Crystals of space group P-3m1: density and minimum direct gap

The table below lists 18 crystals of space group P-3m1 with their density and minimum direct gap, all of them calculated with optB88-vdW in CP2K 2026.2.

\begin{tabular}{lrr}
\hline
crystal & density (g/cm³) & minimum direct gap (eV) \\
\hline
Cs3BrCl2 & 4.1 & 4.877 \\
Hf2CN4 & 8.2 & 2.841 \\
K3NaTe2O8 & 3.5 & 2.343 \\
CdGe2Br6 & 4.6 & 2.234 \\
CdGe2I6 & 5.0 & 2.171 \\
WSeS & 8.2 & 1.668 \\
HfSnS4 & 5.1 & 1.652 \\
WMoS4 & 6.2 & 1.432 \\
W2Se3S & 8.5 & 1.417 \\
Ge3I4Br2 & 4.6 & 1.103 \\
HfSnSe4 & 6.4 & 0.974 \\
Sc2Ge2Te5 & 5.4 & 0.880 \\
SnSeS & 5.0 & 0.675 \\
Ge2Sb2Te5 & 6.0 & 0.471 \\
Na2PtC2 & 4.8 & 0.403 \\
GeSn2Te2Se & 5.8 & 0.250 \\
GaInSe2 & 5.0 & 0.169 \\
CaCd2As2 & 5.5 & 0.157 \\
\hline
\end{tabular}

- Of all the crystals here, the density is highest for W2Se3S (8.5 g/cm³) and lowest for K3NaTe2O8 (3.5 g/cm³).
- Sorting by minimum direct gap leaves the densities scattered, so for this set there is no clear link between them.
- If you split the table, the 3 crystals that contain tungsten come to a mean density of 7.6 g/cm³, and the rest to 5.3 g/cm³.
- WMoS4 and W2Se3S have nearly the same minimum direct gap, 1.432 eV and 1.417 eV, yet their densities are clearly apart, at 6.2 g/cm³ and 8.5 g/cm³.